Consider the 9 crystals of space group P-62m in the table below, whose density of states near the Fermi level and volume per atom have been obtained from r2SCAN calculations run in VASP.

| crystal | DOS within 0.2 eV of the Fermi level (states/eV per atom) | volume per atom (Å³) |
|---|---|---|
| YMgTl | 0.174 | 25.262 |
| Pt2Si | 0.194 | 14.602 |
| GaAg2 | 0.279 | 16.724 |
| Hf3Cu4As2 | 0.340 | 15.299 |
| ZrNiSn | 0.364 | 17.838 |
| MnFeAs | 0.369 | 13.104 |
| ScHf5 | 0.627 | 22.457 |
| YGaPt | 0.660 | 19.541 |
| Lu3Sc5Se | 1.042 | 24.876 |

No clear connection between the volume per atom and the density of states near the Fermi level can be read from these values. Although the volume per atom of YMgTl (25.262 Å³) is close to that of Lu3Sc5Se (24.876 Å³), the two crystals differ clearly in density of states near the Fermi level, with 0.174 states/eV per atom and 1.042 states/eV per atom. The density of states near the Fermi level is highest for Lu3Sc5Se, at 1.042 states/eV per atom, and lowest for YMgTl, at 0.174 states/eV per atom.